The table lists 12 films that contain boron. For each one it gives the band gap and electron affinity. All values were calculated with r2SCAN in VASP 6.6.1. Structure relaxation was a separate step. It used another method, PBEsol.

| crystal | crystal structure | film | band gap (eV) | electron affinity (eV) |
|---|---|---|---|---|
| Ga2BSb2As(100) | Imm2 | 4.0 Å | 1.1 | 3.885 |
| InBP2(11-20) | R3m | 7.3 Å | 0.8 | 4.401 |
| AlBN2(11-20) | P3m1 | 8.6 Å | 3.1 | 2.165 |
| AlB2N3(100) | I-4m2 | 8.1 Å | 1.8 | 3.762 |
| AlInB2Sb4(010) | Cm | 10.1 Å | 0.2 | 4.408 |
| BN(10-10) | wurtzite | 11.0 Å | 4.4 | 2.281 |
| InBSbP(11-20) | P3m1 | 7.8 Å | 1.0 | 3.901 |
| BP(110) | zinc blende | 9.6 Å | 0.8 | 5.028 |
| B6As(10-11) | R-3m | 9.7 Å | 0.3 | 5.293 |
| VBS4(100) | I-4 | 5.0 Å | 0.8 | 5.330 |
| AlBAs2(11-20) | R3m | 3.7 Å | 1.8 | 3.943 |
| Al2B2PN3(010) | Cm | 4.0 Å | 1.0 | 4.222 |

Crystals with a larger electron affinity tend to have a smaller band gap. Compare VBS4(100) (electron affinity 5.330 eV, band gap 0.8 eV) with AlInB2Sb4(010) (electron affinity 4.408 eV, band gap 0.2 eV). VBS4(100) has the larger electron affinity, yet the larger band gap.